For 10 crystals that contain oxygen, the density and volume per atom were computed at the PET-OMat-S level with UPET. The table gives the results. Mean atomic masses are taken from the formulas and do not depend on the calculations.

```
crystal    structure  density (g/cm³)  mean atomic mass (u)  volume per atom (Å³)
TaO2          I4_1/a             9.83                 70.98                  12.0
Ga2CuAuO4      P-6m2             8.05                 57.99                  12.0
Co2PdPbO4       P2/m             8.75                 61.94                  11.7
CoAg2O2         R-3m             8.50                 61.33                  12.0
SiCO4           P6_3             2.44                 17.35                  11.8
NaFeAs2O6         R3             4.19                 32.47                  12.9
Zn5CdO6         P3m1             5.65                 44.61                  13.1
ScAlO3          Pnma             4.17                 23.99                   9.5
FeCuSeO         P3m1             5.34                 53.59                  16.7
CePO4         P6_222             3.99                 39.18                  16.3
```

In these data, the volume per atom does not follow the density in any clear way. To obtain density, divide the mean atomic mass by the volume per atom. When these are given in u and Å³, a factor of 1.6605 yields g/cm³. For NaFeAs2O6 the density is 4.19 g/cm³ and the volume per atom 12.9 Å³. For ScAlO3 the values are 4.17 g/cm³ and 9.5 Å³, close in the first and clearly different in the second.